Using PBE as implemented in VASP, we computed the change in volume per atom, substitution energy and distance to the site's neighbours of 13 point defects in crystals that contain yttrium, and the table shows them side by side.

<table>
<tr><th>crystal</th><th>crystal structure</th><th>defect</th><th>change in volume (%)</th><th>substitution energy (eV)</th><th>mean distance to neighbours (Å)</th></tr>
<tr><td>YAlO3</td><td>Imma</td><td>Sc-doped, cell of 40 atoms</td><td>-0.62</td><td>0.816</td><td>2.1876</td></tr>
<tr><td>YSc2N3</td><td>C2/m</td><td>Cd-doped, cell of 24 atoms</td><td>1.57</td><td>5.904</td><td>2.4508</td></tr>
<tr><td>YAlInN3</td><td>P3m1</td><td>Si-doped, cell of 24 atoms</td><td>10.63</td><td>4.507</td><td>2.6337</td></tr>
<tr><td>Y3ScO6</td><td>R3</td><td>Cd-doped, cell of 30 atoms</td><td>0.20</td><td>7.905</td><td>2.3724</td></tr>
<tr><td>YSc2AlN4</td><td>P2/m</td><td>Zr-doped, cell of 32 atoms</td><td>-1.69</td><td>-0.967</td><td>2.2319</td></tr>
<tr><td>YTaO4</td><td>C2/c</td><td>Sc-doped, cell of 24 atoms</td><td>-2.50</td><td>1.026</td><td>2.3037</td></tr>
<tr><td>Y5Ir3</td><td>P4/ncc</td><td>Sc-doped, cell of 32 atoms</td><td>-0.99</td><td>-0.278</td><td>3.0902</td></tr>
<tr><td>YB2</td><td>P6/mmm</td><td>Cl-doped, −1% biaxial strain in the (0001) plane, cell of 24 atoms</td><td>1.94</td><td>1.140</td><td>2.4062</td></tr>
<tr><td>YSc2InN4</td><td>I-4m2</td><td>C-doped, cell of 32 atoms</td><td>0.68</td><td>3.550</td><td>2.3484</td></tr>
<tr><td>Y2TaNbO8</td><td>C2</td><td>Ba-doped, cell of 24 atoms</td><td>7.43</td><td>5.163</td><td>2.6560</td></tr>
<tr><td>YPtSb</td><td>half-Heusler</td><td>Pb-doped, cell of 24 atoms</td><td>0.79</td><td>1.049</td><td>2.9098</td></tr>
<tr><td>YCuAs2</td><td>P4/nmm</td><td>Sn-doped, cell of 32 atoms</td><td>1.49</td><td>1.468</td><td>2.6236</td></tr>
<tr><td>Y2ScInN4</td><td>I-4m2</td><td>Al-doped, cell of 32 atoms</td><td>-1.32</td><td>-1.765</td><td>2.2775</td></tr>
</table>

Where the substitution energy is higher, the change in volume per atom is usually larger too. One pair that goes against it is Cd-doped Y3ScO6 and Cl-doped YB2. Although Cd-doped Y3ScO6 has the higher substitution energy, 7.905 eV compared with 1.140 eV, its change in volume per atom of 0.20 % is smaller than the 1.94 % of Cl-doped YB2.